The table lists the bulk modulus, Debye temperature and estimated Vickers hardness of 9 crystals that contain phosphorus. All values were calculated with PET-MAD-S 1.6+D3(BJ) in UPET.

```
crystal       structure  bulk modulus (GPa)  elastic Debye temperature (K)  estimated Vickers hardness (GPa)
Ga8P5N3           I-4m2                 111                          471.9                                 9
Al2B3As3P2           Cm                 104                          576.3                                11
Al2B3As4P            Cm                 102                          542.5                                11
Al6Ga2P7N            Cm                  92                          532.9                                 8
Ga6As5P            P3m1                  69                          338.0                                 6
Al5SbAs3P           R3m                  68                          371.8                                 6
In5As3P2           Imm2                  61                          246.3                                 4
Al2In2SbAs2P         Pm                  61                          285.9                                 5
In4SbAsP2          Pmm2                  58                          240.5                                 4
```

The bulk modulus spans from 58 GPa for In4SbAsP2 to 111 GPa for Ga8P5N3. In most cases, where the bulk modulus is higher, the estimated Vickers hardness is higher. The trend fails for Ga8P5N3 against Al2B3As4P. Bulk modulus: 111 GPa and 102 GPa. Estimated Vickers hardness: 9 GPa and 11 GPa. The estimated Vickers hardness of Ga8P5N3 is lower despite the higher bulk modulus. Mean bulk modulus: 60 GPa for the 3 crystals that contain indium, 91 GPa for the others.